### A look at bulk modulus, transverse speed of sound and elastic constant C44 across crystals of three elements

Here are 6 crystals of three elements, and for each one we've got the bulk modulus, transverse speed of sound and elastic constant C44, computed with PBE+D3(BJ) using GPAW.

| crystal | structure | bulk modulus (GPa) | transverse speed of sound (km/s) | C44 (GPa) |
|---|---|---|---|---|
| Al3AsP2 | P3m1 | 83.2 | 4.0 | 39 |
| Ga3As2P | P3m1 | 74.6 | 3.0 | 39 |
| CaMg2Sb2 | P-3m1 | 44.8 | 2.7 | 32 |
| NaAgSe | P4/nmm | 43.6 | 1.8 | 15 |
| CaMg2Bi2 | P-3m1 | 39.8 | 2.1 | 28 |
| Mg2AsBr | R3m | 29.8 | 1.9 | 9 |

There's a general trend here: the higher the elastic constant C44, the higher the bulk modulus, more or less. It doesn't hold for CaMg2Bi2 compared with NaAgSe. Its elastic constant C44 is higher (28 GPa against 15 GPa), yet its bulk modulus, at 39.8 GPa, is lower than that of NaAgSe, at 43.6 GPa.

Averaged over the 3 crystals that contain magnesium, bulk modulus comes to 38.1 GPa. For all the others it's 67.1 GPa. The range of bulk modulus runs from 29.8 GPa for Mg2AsBr up to 83.2 GPa for Al3AsP2.